Point defects in crystals that contain titanium: calculated change in volume per atom and substitution energy

Using the unnamed code, I obtained the change in volume per atom and substitution energy of 7 point defects in crystals that contain titanium at the HSE06 level. These calculated values are listed in the table.

```
crystal   crystal structure                      defect  change in volume (%)  substitution energy (eV)
TiO2               I4_1/amd  Na-doped, cell of 54 atoms                  3.31                       9.9
Sr3Ti2O7             I4/mmm   S-doped, cell of 48 atoms                  2.84                       4.1
TiAl2              I4_1/amd  Hg-doped, cell of 24 atoms                  1.35                       0.9
Ti2Pd                I4/mmm  Au-doped, cell of 27 atoms                  0.72                       0.6
TiAu                 P4/nmm  Pd-doped, cell of 32 atoms                 -0.37                      -0.4
Ti                      hcp  Al-doped, cell of 36 atoms                 -0.45                      -0.9
Ti5Al2C3               R-3m  Si-doped, cell of 40 atoms                 -0.89                      -0.3
```

- The change in volume per atom and the substitution energy broadly go together in this table. A larger change in volume per atom usually comes with a higher substitution energy.
- An exception is Pd-doped TiAu: its change in volume per atom of -0.37 % is larger than that of Si-doped Ti5Al2C3 (-0.89 %), but its substitution energy is lower, -0.4 eV compared with -0.3 eV.
- At 3.31 %, the change in volume per atom of Na-doped TiO2 is the largest in the table. The smallest change in volume per atom, -0.89 %, belongs to Si-doped Ti5Al2C3.

I considered neutral defects only, with energies given relative to the pure elements as the reservoirs for added or removed atoms.